### Calculated density and volume per atom of crystals of three elements

For 9 crystals of three elements, the density and volume per atom were calculated with PBE using VASP 6.6.1, and the results are collected below.

```json
[
  {"crystal": "MgMnTe2", "structure": "Pmn2_1", "density (g/cm³)": 4.17, "volume per atom (Å³)": 33.256},
  {"crystal": "LiInO", "structure": "P4_222", "density (g/cm³)": 4.41, "volume per atom (Å³)": 17.295},
  {"crystal": "In3BAs4", "structure": "Pm", "density (g/cm³)": 5.41, "volume per atom (Å³)": 25.109},
  {"crystal": "TiCrP", "structure": "P-62m", "density (g/cm³)": 5.66, "volume per atom (Å³)": 12.786},
  {"crystal": "MnAl2Co", "structure": "P4/mmm", "density (g/cm³)": 5.73, "volume per atom (Å³)": 12.150},
  {"crystal": "Ti3TaSi4", "structure": "Fmmm", "density (g/cm³)": 6.05, "volume per atom (Å³)": 14.978},
  {"crystal": "Fe3CoNi2", "structure": "P4/mmm", "density (g/cm³)": 8.42, "volume per atom (Å³)": 11.305},
  {"crystal": "NiPtSn2", "structure": "Pnnm", "density (g/cm³)": 10.54, "volume per atom (Å³)": 19.350},
  {"crystal": "TaMoN2", "structure": "P-6m2", "density (g/cm³)": 12.05, "volume per atom (Å³)": 10.506}
]
```

MgMnTe2 has the largest volume per atom (33.256 Å³) and TaMoN2 the smallest volume per atom (10.506 Å³). The density is usually lower where the volume per atom is larger.

Exceptions exist. One is NiPtSn2, whose volume per atom of 19.350 Å³ is larger than the 12.786 Å³ of TiCrP, while its density of 10.54 g/cm³ is higher than the 5.66 g/cm³ of TiCrP. NiPtSn2 has heavier atoms than TiCrP, with 122.8 u on average against 43.6 u. That is why it is the denser crystal despite its larger volume per atom.